The table below lists the band gap, electron affinity and ionisation energy of 13 films that contain oxygen, all calculated with AM05 in SIESTA. The geometries used here come from an earlier relaxation with r2SCAN.

| crystal | crystal structure | film | band gap (eV) | electron affinity (eV) | ionisation energy (eV) |
|---|---|---|---|---|---|
| LiBO2(010) | P2_1/c | 8.7 Å | 5.7 | 0.700 | 6.4 |
| Y2Si2O7(010) | P2_1/c | 10.8 Å | 4.4 | 1.808 | 6.2 |
| SiGeO4(001) | P2_1/c | 4.7 Å | 4.3 | 3.563 | 7.8 |
| ZrTiO4(010) | P2_1/m | 3.8 Å | 4.0 | 3.351 | 7.4 |
| LiNbO3(11-20) | R3c | 5.1 Å | 3.5 | 2.587 | 6.1 |
| LaLuO3(11-20) | P3m1 | 7.5 Å | 3.2 | 0.676 | 3.9 |
| Ba2YNbO6(110) | Fm-3m | 11.9 Å | 2.9 | 2.074 | 4.9 |
| SiO2(001) | C2/c | 13.7 Å | 2.0 | 4.699 | 6.7 |
| Zn3SO2(110) | Cmc2_1 | 10.2 Å | 1.9 | 4.375 | 6.3 |
| TiGeO4(001) | P2_1/c | 9.8 Å | 1.9 | 4.632 | 6.5 |
| GeSnO4(100) | I-4m2 | 7.8 Å | 1.5 | 5.007 | 6.5 |
| Ta2O5(010) | Pmmn | 19.5 Å | 0.9 | 4.514 | 5.4 |
| WO3(11-20) | P6/mmm | 8.7 Å | 0.6 | 6.151 | 6.7 |

- The band gap ranges from 0.6 eV for WO3(11-20) up to 5.7 eV for LiBO2(010).
- A larger electron affinity tends to go with a smaller band gap, although not in every case.
- One exception is SiGeO4(001) against LaLuO3(11-20): SiGeO4(001) has the larger electron affinity (3.563 eV against 0.676 eV), yet its band gap is larger, at 4.3 eV compared with 3.2 eV.
- The same happens with ZrTiO4(010) and Ba2YNbO6(110): ZrTiO4(010) has the larger electron affinity (3.351 eV vs 2.074 eV), while its band gap (4.0 eV) is larger than that of Ba2YNbO6(110) (2.9 eV).